### The densities of states at the Fermi level of crystals of two elements

Using PBEsol in Quantum ESPRESSO, we obtain the densities of states at the Fermi level of 9 crystals of two elements. The table below lists the results. The mean atomic mass in the table is not a result of the calculations but follows from the formula.

```
crystal            DOS at the Fermi level (states/eV per atom)  mean atomic mass (u)
SiC (rock salt)                                           0.15                    20
ScN (rock salt)                                           0.03                    29
As2O5 (Cmmm)                                              0.20                    33
Sb2O5 (Cmmm)                                              0.09                    46
ZrN (zinc blende)                                         0.35                    53
PdSi (Pnma)                                               0.23                    67
TiTa (P3m1)                                               1.49                   114
InSb (NiAs type)                                          0.52                   118
CuW3 (Fm-3m)                                              1.14                   154
```

On the whole, the density of states at the Fermi level rises with the mean atomic mass, with some exceptions. Compared with SiC, ScN has a higher mean atomic mass, 29 u against 20 u, but a density of states at the Fermi level that is lower, 0.03 states/eV per atom against 0.15 states/eV per atom. The density of states at the Fermi level is highest for TiTa, at 1.49 states/eV per atom, and lowest for ScN, at 0.03 states/eV per atom.